The gap between filled and empty levels, maximum shift of a host atom and outward shift of the neighbours of point defects in crystals that contain germanium

Here are 6 point defects in crystals that contain germanium with their gap between filled and empty levels, maximum shift of a host atom and outward shift of the neighbours. None of these numbers were measured. They come from r2SCAN calculations run in GPAW.

```
crystal   crystal structure                                             defect  gap between filled and empty levels (eV)  max. shift of a host atom (Å)  mean outward shift of neighbours (Å)
CaGe2                  R-3m                       Ca vacancy, cell of 23 atoms                                      0.00                            0.1                                 -0.02
GeSiC2                P-4m2         C vacancy (next to 4 Si), cell of 31 atoms                                      0.00                            0.1                                 -0.01
Ge                 P6_3/mmc         Ge vacancy (site 1 of 2), cell of 31 atoms                                      0.00                            0.3                                 -0.15
SiGeSnN4               Imma                       Sn vacancy, cell of 27 atoms                                      0.31                            0.5                                  0.20
SiGe                     Cm  Ge-on-Si antisite (site 1 of 5), cell of 30 atoms                                      0.75                            0.0                                  0.04
Si3GeO8                Cmmm  Ge-on-Si antisite (site 1 of 2), cell of 24 atoms                                      4.70                            0.1                                  0.06
```

Crystals with a larger gap between filled and empty levels mostly have a larger outward shift of the neighbours as well. The rule is not strict, though. The Ge-on-Si antisite in SiGe and the Sn vacancy in SiGeSnN4 go against the trend. The gap between filled and empty levels is 0.75 eV for the Ge-on-Si antisite in SiGe and 0.31 eV for the Sn vacancy in SiGeSnN4. But the outward shift of the neighbours is 0.04 Å for the Ge-on-Si antisite in SiGe and 0.20 Å for the Sn vacancy in SiGeSnN4, so it is smaller for the Ge-on-Si antisite in SiGe.